**Effective hole mass and formation energy across crystals of space group Imma**

This table holds calculated values of the effective hole mass and formation energy for 9 crystals of space group Imma. The calculations were done in GPAW at the PBE level. We should keep in mind that the mean atomic mass comes from the formula alone, not from the calculations.

```
crystal    hole mass (mₑ)  mean atomic mass (u)  formation energy (eV/atom)
Mg2H3F              1.164                 11.77                     -0.9968
MgZnSiO4            1.158                 25.97                     -2.2873
CaCeZr2O7           1.537                 43.15                     -3.3384
Ge2SnN4             0.723                 45.71                      0.2149
ScInCdO4            2.466                 48.03                     -2.1159
Hf2GeN4             0.585                 69.38                     -0.8613
SrSnSe2             0.059                 91.07                     -1.2214
PtSnSe4             0.558                104.95                     -0.3780
Pb2SeS              0.120                131.36                     -0.5488
```

Among these crystals, ScInCdO4 has the largest effective hole mass, at 2.466 mₑ, and SrSnSe2 the smallest effective hole mass, at 0.059 mₑ. Crystals with a larger effective hole mass mostly have a lower mean atomic mass, although this is a tendency rather than a strict rule.

Compare ScInCdO4 with MgZnSiO4. Although the effective hole mass of ScInCdO4 (2.466 mₑ) is larger than that of MgZnSiO4 (1.158 mₑ), the mean atomic mass of ScInCdO4 (48.03 u) is higher than that of MgZnSiO4 (25.97 u). If we separate out the 3 crystals that contain oxygen, their effective hole mass averages 1.720 mₑ. For the rest, the average is 0.535 mₑ.